## Results for crystals that contain carbon: mean nearest-neighbour distance, density of states near the Fermi level, density and density of states at the Fermi level

Listed below are 7 crystals that contain carbon together with their mean nearest-neighbour distance, density of states near the Fermi level, density and density of states at the Fermi level. These values were obtained from LDA calculations in GPAW 26.7.0.

| crystal | structure | mean nearest-neighbour distance (Å) | DOS within 0.2 eV of the Fermi level (states/eV per atom) | density (g/cm³) | DOS at the Fermi level (states/eV per atom) |
|---|---|---|---|---|---|
| HfC | rock salt | 2.290 | 0.1 | 13.18 | 0.150 |
| TiC | rock salt | 2.132 | 0.1 | 5.13 | 0.151 |
| YTaC2 | R-3m | 2.276 | 0.2 | 9.74 | 0.166 |
| Si3C | P3m1 | 2.009 | 0.2 | 2.80 | 0.246 |
| TaC | rock salt | 2.205 | 0.3 | 14.95 | 0.316 |
| NbC | rock salt | 2.208 | 0.4 | 8.09 | 0.357 |
| VC | rock salt | 2.045 | 0.5 | 6.11 | 0.533 |

The highest density of states at the Fermi level in the table belongs to VC (0.533 states/eV per atom). The lowest belongs to HfC (0.150 states/eV per atom). A tendency is apparent: where the density of states near the Fermi level is higher, the density of states at the Fermi level is usually higher as well. Substituting one element by its heavier group neighbours lowers the density of states at the Fermi level step by step (VC 0.533 states/eV per atom, NbC 0.357 states/eV per atom, TaC 0.316 states/eV per atom).